The table below lists the formation energy and mean nearest-neighbour distance of 12 crystals of space group P6_3/mmc that contain carbon, calculated with PBEsol in VASP.

| crystal | formation energy (eV/atom) | mean nearest-neighbour distance (Å) |
|---|---|---|
| Zr2SeC | -1.3263 | 2.4325 |
| Hf3AlC2 | -0.8662 | 2.3655 |
| Zr3CN2 | -1.5309 | 2.2836 |
| Ta4AlC3 | -0.6459 | 2.2652 |
| Ti3SnC2 | -0.8864 | 2.2433 |
| Ti3SiC2 | -0.9251 | 2.1907 |
| V4ZnC3 | -0.5109 | 2.0980 |
| Ta4Al3C6 | -0.3854 | 2.0939 |
| VC | -0.2363 | 2.0854 |
| Ta3Al3C5 | -0.3222 | 2.0795 |
| CrMoC2 | -0.0429 | 2.0748 |
| CoCN2 | 0.1748 | 1.4301 |

Of the crystals listed, Zr2SeC has the largest mean nearest-neighbour distance, at 2.4325 Å, and CoCN2 has the smallest, at 1.4301 Å. As a rule, though with some exceptions, the formation energy is lower for crystals whose mean nearest-neighbour distance is larger. The tendency does not hold for Hf3AlC2 and Ti3SiC2: Hf3AlC2 has the larger mean nearest-neighbour distance of the two, 2.3655 Å against 2.1907 Å, but its formation energy, -0.8662 eV/atom, is higher than that of Ti3SiC2, -0.9251 eV/atom. Although the mean nearest-neighbour distance of Zr3CN2 (2.2836 Å) is close to that of Ta4AlC3 (2.2652 Å), the two crystals differ markedly in formation energy, with -1.5309 eV/atom and -0.6459 eV/atom.